Crystals that contain selenium: effective hole mass, band gap and formation energy

We calculated effective hole mass, band gap and formation energy for 6 crystals that contain selenium. The runs used PBE+D3(BJ) in VASP. Results are in the table. Mean atomic mass is included for reference. It is derived from the formula alone.

| crystal | mean atomic mass (u) | hole mass (mₑ) | band gap (eV) | formation energy (eV/atom) |
|---|---|---|---|---|
| In8Se7S (Cm) | 94.0 | 0.117 | 0.33 | −0.49 |
| W3MoTe4Se4 (Cm) | 122.8 | 1.271 | 0.62 | −0.33 |
| Ga8Te3Se3S2 (Cm) | 77.6 | 0.221 | 0.64 | −0.47 |
| Mo4Te3Se5 (Cm) | 96.8 | 1.221 | 0.64 | −0.51 |
| ZrHfSeS5 (Pm) | 63.6 | 0.622 | 0.68 | −1.33 |
| Y4TeSeO4 (C2/m) | 62.6 | 0.427 | 1.44 | −3.11 |

The band gap ranges from 0.33 eV for In8Se7S to 1.44 eV for Y4TeSeO4. Crystals with a higher formation energy mostly have a smaller band gap.

W3MoTe4Se4 and In8Se7S do not fit. With −0.33 eV/atom against −0.49 eV/atom, W3MoTe4Se4 has the higher formation energy. Its band gap, 0.62 eV, is nonetheless larger than that of In8Se7S, 0.33 eV. Grouped by whether they contain sulfur: mean band gap is 0.55 eV for the 3 that do and 0.90 eV for those that do not. Caveat: a calculated result does not mean the crystal can be made. Some of these crystals exist only on paper.